## A survey of elastic constant C13, elastic constant C11, longitudinal speed of sound and transverse speed of sound in crystals that contain barium

The following table gathers calculated values of the elastic constant C13, elastic constant C11, longitudinal speed of sound and transverse speed of sound for 15 crystals that contain barium. All of them come from PBEsol calculations carried out in VASP 6.6.1.

| crystal | C13 (GPa) | C11 (GPa) | longitudinal speed of sound (km/s) | transverse speed of sound (km/s) |
|---|---|---|---|---|
| BaIn2P2 (P6_3/mmc) | 31 | 98 | 4.329 | 2.525 |
| BaCu2O2 (I4_1/amd) | 68 | 106 | 4.157 | 1.889 |
| BaAuAs (P-6m2) | 28 | 128 | 3.474 | 1.947 |
| BaTiTe3 (P3m1) | 31 | 64 | 3.294 | 1.645 |
| BaAgSF (P4/nmm) | 48 | 111 | 4.049 | 2.166 |
| BaAgBi (P6_3/mmc) | 21 | 94 | 3.038 | 1.775 |
| BaGaGeH (P3m1) | 27 | 123 | 4.212 | 2.614 |
| BaTi2SnO6 (P4/mmm) | 117 | 312 | 7.184 | 3.994 |
| BaNaAs (P-6m2) | 7 | 60 | 3.291 | 1.671 |
| Ba3ZrSn2O9 (P-3m1) | 96 | 282 | 6.419 | 3.725 |
| BaGeF6 (R-3m) | 31 | 96 | 4.354 | 2.304 |
| BaAu2Se2 (I4/mmm) | 56 | 97 | 3.022 | 1.294 |
| BaLiBi (P6_3/mmc) | 19 | 67 | 3.152 | 1.944 |
| BaPH (R3m) | 24 | 67 | 3.935 | 2.212 |
| BaBe2As2 (I4/mmm) | 38 | 143 | 4.749 | 2.799 |

The elastic constant C13 spans a range from 7 GPa for BaNaAs to 117 GPa for BaTi2SnO6. There is a general tendency for the elastic constant C11 to be higher where the elastic constant C13 is higher. The tendency breaks down for BaAu2Se2 and BaAuAs: BaAu2Se2 has the higher elastic constant C13 of the two (56 GPa against 28 GPa), yet its elastic constant C11 (97 GPa) is lower than that of BaAuAs (128 GPa). A useful split is between the 3 crystals that contain oxygen and the others. The mean elastic constant C13 is 94 GPa for the former and 30 GPa for the latter.